**Calculated elastic constant C44 and c-axis product of resistivity and mean free path of crystals that contain molybdenum**

Below are 9 crystals that contain molybdenum. For each, the elastic constant C44 and c-axis product of resistivity and mean free path were calculated. The calculations used PBEsol in the unnamed code.

```
crystal             C44 (GPa)  c-axis product of resistivity and mean free path (×10⁻¹⁶ Ω m²)
Nb2Mo (P-3m1)              79                                                            5.69
TiTa2Mo3 (P4/mmm)          41                                                            6.07
NbMoSi (P3m1)              63                                                            8.14
Ta2Mo3 (I4/mmm)            87                                                            9.01
MoB2 (I4_1/amd)           186                                                           10.20
Ta3Mo2 (R-3m)             110                                                           10.60
Ti2MoCN2 (I4/mmm)         146                                                           22.44
WMoSi2Ge2 (P4/mmm)        182                                                           36.62
HfMoCO (P3m1)             109                                                           87.34
```

Where the elastic constant C44 is higher, the c-axis product of resistivity and mean free path is mostly larger too. Check MoB2 and HfMoCO for yourself. MoB2 has the higher elastic constant C44 (186 GPa, against 109 GPa for HfMoCO), yet its c-axis product of resistivity and mean free path (10.20 ×10⁻¹⁶ Ω m²) is smaller than that of HfMoCO (87.34 ×10⁻¹⁶ Ω m²). The elastic constant C44 is highest for MoB2 and lowest for TiTa2Mo3. The values are 186 GPa and 41 GPa. Of the crystals listed, 3 contain tantalum. Their elastic constant C44 averages 79 GPa, against 128 GPa for the others. Ta3Mo2 and HfMoCO have nearly the same elastic constant C44, 110 GPa and 109 GPa. Their c-axis product of resistivity and mean free path differs clearly, 10.60 ×10⁻¹⁶ Ω m² against 87.34 ×10⁻¹⁶ Ω m².